For 14 sheets that contain sulfur I computed the effective hole mass, effective electron mass and minimum direct gap with GLLB-SC in GPAW 26.7.0, and the results are collected in the table below. The geometries used here come from an earlier relaxation with PBE+D3(BJ).

```
crystal            form  hole mass (mₑ)  electron mass (mₑ)  minimum direct gap (eV)
TiSn2S6        2 layers            0.37                0.91                    1.700
PtSnS4     single layer            0.53                0.55                    2.548
GaS            3 layers            4.64                0.53                    3.254
ZrS2           2 layers            0.33                0.53                    2.882
PtSnSeS3   single layer            0.57                0.52                    2.408
YInSe2S        3 layers            0.70                0.51                    1.329
ZrHf3S8    single layer            0.30                0.46                    2.285
ZrSeS          2 layers            0.27                0.46                    2.031
MoS2       single layer            0.56                0.45                    2.423
HfS2       single layer            0.30                0.45                    3.262
W2MoTeS5       2 layers            1.40                0.45                    1.524
HfS3       single layer            0.52                0.44                    2.107
Zr2PtSnS8  single layer            0.59                0.43                    1.904
WS2        single layer            0.41                0.31                    2.579
```

Comparing the minimum direct gap with the effective electron mass row by row, no consistent pattern shows up. Looking at the effective electron mass, the extremes are TiSn2S6 at 0.91 mₑ and WS2 at 0.31 mₑ. The 4 crystals that contain tin have a mean effective electron mass of 0.60 mₑ, against 0.46 mₑ for the rest.